### Table of crystals that contain tin with band gap and density

The numbers below are calculated, not measured: band gap and density for 14 crystals that contain tin, obtained with r2SCAN+D3(BJ) in VASP.

```
crystal,band gap (eV),density (g/cm³)
TiSnSeS3 (P3m1),0.329,4.32
K2Hg3Sn2S8 (C2),1.605,4.75
TiSnSe4 (P-3m1),0.194,5.51
TaSn3Se8 (P2/m),0.000,6.27
W3SnSe8 (Imm2),0.000,8.15
HfSnTe3S (Pm),0.000,6.44
SnTeS (P6_3mc),0.000,5.86
Sc2CdSnO6 (P-3m1),0.849,5.39
Si2Ge5Sn (P3m1),0.000,4.80
HfSn3Se2S6 (C2/m),0.826,5.16
SiSnC2 (P6_3mc),1.938,5.44
CuSn5O6 (P4mm),0.000,6.30
SnSb7 (R3m),0.000,6.67
Cs2SnCl6 (Fm-3m),3.131,3.61
```

On the whole, density and band gap move in opposite directions here. Where the density is higher, the band gap is usually smaller. Compare TiSnSe4 with Si2Ge5Sn. Although TiSnSe4 has the higher density, 5.51 g/cm³ against 4.80 g/cm³, its band gap of 0.194 eV is larger than that of Si2Ge5Sn, 0.000 eV. With a density of 5.51 g/cm³ for TiSnSe4 and 5.44 g/cm³ for SiSnC2, the two are close in that respect, yet the band gap is quite different (0.194 eV versus 1.938 eV). If you sort by density, W3SnSe8 comes out on top with 8.15 g/cm³ and Cs2SnCl6 at the bottom with 3.61 g/cm³.

These numbers do not show which of the crystals can be made. Some of them have so far only been described on paper.